**Point defects in crystals that contain oxygen: gap between filled and empty levels and change in volume per atom from calculations**

The table below lists 8 point defects in crystals that contain oxygen with their gap between filled and empty levels and change in volume per atom. All of these values come from r2SCAN calculations run in the unnamed plane-wave code.

\begin{tabular}{lrrrr}
\hline
crystal & crystal structure & defect & gap between filled and empty levels (eV) & change in volume (\%) \\
\hline
LiNb3O8 & Cmcm & Pb-doped, cell of 48 atoms & 0.000 & -3.381 \\
SrSiO3 & C2/c & B-doped, cell of 30 atoms & 1.179 & -1.576 \\
WO3 & P4/nmm & Rh-doped, cell of 32 atoms & 0.086 & -0.422 \\
Bi2SeO2 & I4/mmm & 3.85\% Ru & 0.636 & -0.203 \\
TaNbO5 & Pm & N-doped, cell of 28 atoms & 1.317 & 0.128 \\
BaZr2SnO6 & Pmm2 & Au-doped, cell of 40 atoms & 0.506 & 0.849 \\
ZnCdO2 & Cm & 25\% Mn, +3\% biaxial strain in the (10-10) plane & 0.000 & 1.028 \\
Al2O3 & C2/m & Pb-doped, cell of 40 atoms & 0.446 & 4.278 \\
\hline
\end{tabular}

The gap between filled and empty levels and the change in volume per atom seem unrelated for these crystals, at least in any way the table makes clear. If you scan the change in volume per atom column, the top value belongs to Pb-doped Al2O3 with 4.278 % and the bottom value to Pb-doped LiNb3O8 with −3.381 %.